# Table of maximum shift of a host atom and outward shift of the neighbours for point defects in crystals that contain sodium

Each row of the table is one of 8 point defects in crystals that contain sodium. The columns give maximum shift of a host atom and outward shift of the neighbours, calculated with r2SCAN and the unnamed program.

\begin{tabular}{lrrrr}
\hline
crystal & crystal structure & defect & max. shift of a host atom (Å) & mean outward shift of neighbours (Å) \\
\hline
Na3InP2O8 & C2/m & Na vacancy (6-fold site), cell of 41 atoms & 0.23 & 0.091 \\
NaTiO2 & R3m & Na vacancy, cell of 27 atoms & 0.15 & 0.064 \\
NaCrS2 & R-3m & Cr vacancy, cell of 27 atoms & 0.17 & 0.156 \\
NaCu2 & cubic Laves & Na vacancy, cell of 47 atoms & 0.15 & -0.036 \\
Na2Cu2TeO6 & C2/m & Na vacancy, cell of 32 atoms & 0.24 & 0.053 \\
NaCdSb & Pnma & Na vacancy, cell of 23 atoms & 0.10 & -0.032 \\
Na3Bi & P6\_3/mmc & Na vacancy, cell of 23 atoms & 0.67 & -0.112 \\
NaPt3B & P6/mmm & B vacancy, cell of 29 atoms & 0.12 & -0.040 \\
\hline
\end{tabular}

Plotting the maximum shift of a host atom against the outward shift of the neighbours would give a scattered picture. In this table the two show no clear connection.